## Computed density of states near the Fermi level, change in volume per atom and distance to the site's neighbours of selected point defects in crystals that contain platinum

Using PBE in GPAW 26.7.0, I worked out the density of states near the Fermi level, change in volume per atom and distance to the site's neighbours for 8 point defects in crystals that contain platinum, and these calculated values make up the table below.

| crystal | crystal structure | defect | DOS within 0.4 eV of the Fermi level (states/eV per atom) | change in volume (%) | mean distance to neighbours (Å) |
|---|---|---|---|---|---|
| PtGe2 | Pnnm | 6.25% Ga, +1% biaxial strain in the (100) plane | 0.42 | 0.38 | 2.591 |
| PtBi | NiAs type | 25% Sn | 0.46 | -2.69 | 2.855 |
| NiPtSi2 | Pmn2_1 | 25% Pd, −3.6% biaxial strain in the (010) plane | 0.28 | 1.76 | 2.653 |
| PdPtSi2 | Pmc2_1 | 25% Sn, +2.4% biaxial strain in the (010) plane | 0.28 | 5.73 | 2.801 |
| Li4Ga2PdPt | R3m | Ge-doped, cell of 32 atoms | 0.33 | -0.20 | 2.609 |
| NiPt4Si5 | P3m1 | 20% Al | 0.37 | 0.33 | 2.538 |
| Co3Cu3Pt2 | P-4m2 | 25% Ir | 1.04 | -0.49 | 2.613 |
| NbAl3Pt2 | Pmc2_1 | 25% Pd | 0.46 | 0.02 | 2.764 |

The 3 crystals that contain silicon have a mean density of states near the Fermi level of 0.31 states/eV per atom, whereas the others have a mean of 0.54 states/eV per atom. Crystals whose density of states near the Fermi level is higher mostly turn out to have a smaller change in volume per atom. One exception concerns PtGe2 with 6.25% Ga and Ge-doped Li4Ga2PdPt. The density of states near the Fermi level is higher for PtGe2 with 6.25% Ga (0.42 states/eV per atom) than for Ge-doped Li4Ga2PdPt (0.33 states/eV per atom), while the change in volume per atom of PtGe2 with 6.25% Ga, at 0.38 %, is larger than that of Ge-doped Li4Ga2PdPt, at -0.20 %.